Crystals of space group P3m1 that contain nitrogen compared by lattice parameter a, density and formation energy

The table lists the lattice parameter a, density and formation energy of 12 crystals of space group P3m1 that contain nitrogen, calculated with PBE+D3(BJ) in GPAW 26.7.0. The formula alone fixes the mean atomic mass, so it is not a calculated result.

```
crystal     mean atomic mass (u)   a (Å)  density (g/cm³)  formation energy (eV/atom)
AlB3PN3                    16.55  2.5688            3.332                     −0.7933
AlB3P2N2                   18.67  2.5716            2.735                     −0.2079
MgSiN2                     20.10  3.0853            3.080                     −0.8975
AlB3AsN3                   22.04  2.6017            4.208                     −0.7422
Al3B3As2N4                 26.60  2.9540            3.496                     −0.0505
AlB3SbN3                   27.90  2.6874            4.854                     −0.5035
InB3P2N2                   29.65  2.6193            3.907                     −0.0312
MgGeN2                     31.24  3.2168            4.310                     −0.4489
MgSnN2                     42.76  3.4194            5.065                     −0.3348
Zn2BrN                     56.17  3.4967            5.286                     −0.2092
In2PN                      68.66  3.8287            5.618                      0.0779
GaIn2As2N                  77.20  3.9471            5.704                      0.1598
```

A higher mean atomic mass tends to go with a larger lattice parameter a. InB3P2N2 breaks the pattern relative to MgSiN2. Its mean atomic mass is higher (29.65 u against 20.10 u), and still its lattice parameter a is smaller (2.6193 Å against 3.0853 Å). The mean lattice parameter a is 2.6671 Å for the 6 crystals that contain boron and 3.4990 Å for all others. AlB3PN3 shows the smallest lattice parameter a, 2.5688 Å, and GaIn2As2N the largest, 3.9471 Å. Along AlB3PN3 2.5688 Å, AlB3AsN3 2.6017 Å, AlB3SbN3 2.6874 Å, one element descends its group and the lattice parameter a rises step by step.